## Longitudinal speed of sound, mean nearest-neighbour distance, lattice parameter c and Poisson's ratio of crystals of space group Cc that contain nitrogen: calculated values

Calculations were carried out with MACE at the MACE-MPA-0 level for 9 crystals of space group Cc that contain nitrogen. The longitudinal speed of sound, mean nearest-neighbour distance, lattice parameter c and Poisson's ratio obtained are listed below.

```
crystal  longitudinal speed of sound (km/s)  mean nearest-neighbour distance (Å)  c (Å)  Poisson's ratio
ScAl2N3                                 8.8                               1.9206   5.91            0.283
ZrSiN2O                                 7.1                               1.7383   5.41            0.355
TiSiN2O                                 6.6                               1.7193   5.20            0.317
HfSiN2O                                 5.9                               1.7317   5.39            0.313
SiSnN2O                                 5.6                               1.7495   5.27            0.240
TiGeN2O                                 5.5                               1.8161   5.30            0.269
Hf2SiN4                                 5.3                               1.8740   5.71            0.278
Ge2PNO                                  4.8                               1.9272   5.70            0.243
HfGeN2O                                 3.6                               1.8482   5.42            0.277
```

A tendency is observed for the mean nearest-neighbour distance to be larger where the lattice parameter c is larger. A departure from this tendency is seen for ZrSiN2O and TiGeN2O. Although the lattice parameter c of ZrSiN2O (5.41 Å) is larger than that of TiGeN2O (5.30 Å), its mean nearest-neighbour distance is smaller, at 1.7383 Å against 1.8161 Å. For HfSiN2O relative to SiSnN2O, too, the tendency is not observed. With 5.39 Å against 5.27 Å, the lattice parameter c of HfSiN2O is larger, whereas its mean nearest-neighbour distance of 1.7317 Å is smaller than the value of 1.7495 Å found for SiSnN2O. The series TiSiN2O 1.7193 Å, ZrSiN2O 1.7383 Å, HfSiN2O 1.7317 Å, where one element is successively replaced by the one below it in the same group, shows no steady trend in the mean nearest-neighbour distance. The mean nearest-neighbour distance ranges from 1.7193 Å for TiSiN2O to 1.9272 Å for Ge2PNO.